For this exercise I calculated the band gaps of 6 crystals of space group P1 with LDA, running VASP 6.6.1, and collected the results in the table below. I took crystal structures that had already been relaxed with PBE+D3(BJ). Only the mean atomic mass is not a calculated result here. The formula determines it.

```
crystal     mean atomic mass (u)  band gap (eV)
Sb4Te3SeS2                 101.3           0.23
SbI3Cl7F                    64.1           1.06
PtSeS                      102.0           0.00
ZrBr3Cl                     73.3           2.64
Se8S                        73.8           0.48
Zr2Br3Cl5                   59.9           2.96
```

In most cases, the crystals whose band gap is larger are those whose mean atomic mass is lower. Not every pair fits. The mean atomic mass of ZrBr3Cl is higher than that of SbI3Cl7F (73.3 u against 64.1 u), although the band gap of ZrBr3Cl is larger (2.64 eV against 1.06 eV). A mean band gap of 0.24 eV holds for the 3 crystals that contain sulfur, and one of 2.22 eV for all others.

Keep in mind that LDA usually gives band gaps that are smaller than measured.